For this comparison I took 10 films that contain antimony and calculated their density of states near the Fermi level and work function with r2SCAN+rVV10, using VASP. The atomic positions and cells had been relaxed with PBE before I ran these calculations.

| crystal | crystal structure | film | DOS within 0.2 eV of the Fermi level (states/eV per atom) | work function (eV) |
|---|---|---|---|---|
| YPd2Sb2(100) | P4/nmm | 4.5 Å | 0.32 | 4.1 |
| Al5Bi2Sb3(100) | – | 14 Å, Bi at the surface | 0.40 | 4.1 |
| LaPd2Sb2(100) | P4/nmm | 7.1 Å | 0.51 | 4.2 |
| AuBiSb(111) | – | 8 Å, Sb at the surface | 0.50 | 4.6 |
| MnPtSb(110) | half-Heusler | 8.8 Å | 0.42 | 4.7 |
| Pd2BiSb(11-20) | P-6m2 | 8.4 Å | 0.45 | 4.7 |
| InSb(10-11) | – | 12 Å, Sb at the surface | 0.44 | 4.7 |
| NiSb2(001) | Pnnm | 9.7 Å | 0.49 | 4.8 |
| Mn3Pt5Re2Sb5(110) | – | 11 Å, Re at the surface | 0.49 | 4.9 |
| PdSbS(001) | P2_13 | 9.4 Å | 0.42 | 4.9 |

The density of states near the Fermi level tells me little about the work function here. The two do not seem to be related in any clear way.